# Crystals of space group Cmcm: band gaps

We run CP2K with LDA on 7 crystals of space group Cmcm and report their calculated band gaps in the table. Before these calculations, we relax the crystal structures with rev-vdW-DF2. We derive the mean atomic mass from the formula, not from the calculations.

```
crystal    band gap (eV)  mean atomic mass (u)
AlB2As3              0.3                  45.6
B2SbN3               0.0                  30.9
GaInBN3              0.8                  39.6
AlIn2N3              0.5                  49.8
InB2P3               0.0                  38.2
Sn2SbS2I3            0.6                 100.5
AlGaBN3              2.3                  24.9
```

The mean atomic mass does not follow the band gap in any clear way here. The mean band gap reaches 1.0 eV among the 3 crystals that contain aluminium and 0.3 eV among the rest.